### Calculated bulk modulus, shear modulus, mean nearest-neighbour distance and density of crystals of three elements

Calculated values of the bulk modulus, shear modulus, mean nearest-neighbour distance and density are reported for 16 crystals of three elements. VASP 6.6.1 was used throughout, with PBE+D3(BJ) as the method.

```
crystal    structure  bulk modulus (GPa)  shear modulus (GPa)  mean nearest-neighbour distance (Å)  density (g/cm³)
Sb2I3Cl3        P31m               10.87                 5.97                                2.823              4.3
BiSbS3           R3m               38.13                24.83                                2.735              5.8
Cd2BrCl3        P3m1               21.12                 9.97                                2.682              4.4
Zr3HfSe8       P-3m1               35.66                26.97                                2.675              6.2
WTeSe          P-6m2               54.26                44.39                                2.633              9.8
GaInSe2       P6_3mc               28.73                16.25                                2.571              5.3
NiICl            R3m               27.33                14.87                                2.535              5.1
Mg2CdCl6       P-31m               22.22                11.50                                2.526              3.0
GeSeS           P2/m               39.73                22.98                                2.474              4.9
Cu2ICl          P4mm               25.09                10.41                                2.466              5.6
Al4Se3S         P3m1               31.53                18.79                                2.418              3.3
SrCaH4        P4/mmm               41.46                28.86                                2.390              2.5
Ti2Br3Cl5         P1               12.91                 6.87                                2.307              3.2
BeBrCl          Pccm               10.67                 6.91                                2.108              2.8
PtIrO4         P-3m1               80.06                48.29                                2.035             10.5
CdH2O2            Cm               63.99                20.46                                1.242              4.8
```

The lowest shear modulus is obtained for Sb2I3Cl3, with 5.97 GPa, and the highest for PtIrO4, with 48.29 GPa. Crystals with a higher shear modulus tend to have a higher bulk modulus as well. An exception is found for Zr3HfSe8 and CdH2O2. The shear modulus of Zr3HfSe8 is higher (26.97 GPa against 20.46 GPa), yet its bulk modulus is lower (35.66 GPa against 63.99 GPa).